Crystals of space group P-3m1 that contain oxygen: volume per atom, density and band gap

With LDA in Quantum ESPRESSO, the volume per atom, density and band gap were calculated for 12 crystals of space group P-3m1 that contain oxygen. The table collects the results. The column for mean atomic mass comes straight from the formula of each crystal, not from the calculations.

| crystal | volume per atom (Å³) | density (g/cm³) | band gap (eV) | mean atomic mass (u) |
|---|---|---|---|---|
| Sc2O3 | 10.48 | 4.4 | 3.5 | 27.6 |
| Sr3Ti2SnO9 | 11.98 | 5.7 | 2.6 | 41.4 |
| ScGa2InO6 | 10.87 | 6.0 | 2.4 | 39.5 |
| Sr3HfTi2O9 | 12.12 | 6.2 | 2.3 | 45.4 |
| Mg2CdO3 | 10.21 | 5.7 | 2.2 | 34.8 |
| Sr3ZrTi2O9 | 12.19 | 5.4 | 2.2 | 39.6 |
| ScAlCu2O4 | 10.89 | 5.0 | 2.1 | 32.9 |
| BaSr2Ti3O9 | 11.76 | 5.7 | 1.8 | 40.0 |
| Ba2SrTi3O9 | 12.02 | 6.0 | 1.8 | 43.3 |
| K3TaSb2O9 | 12.17 | 6.2 | 1.5 | 45.7 |
| RbFeMo2O8 | 15.41 | 4.1 | 0.0 | 38.4 |
| ReW2O9 | 13.36 | 7.2 | 0.0 | 58.2 |

Of the entries, 3 contain scandium. Their mean band gap is 2.7 eV, while the remaining crystals average 1.6 eV. Across the table, a smaller volume per atom is mostly found in crystals whose band gap is larger. Not every pair follows this. Sr3Ti2SnO9 has a larger band gap than Mg2CdO3, 2.6 eV against 2.2 eV, yet its volume per atom is larger: 11.98 Å³ against 10.21 Å³.

The band gaps here come from LDA, which usually gives smaller values than are measured. LDA usually gives volumes slightly smaller than measured, and so densities slightly too high.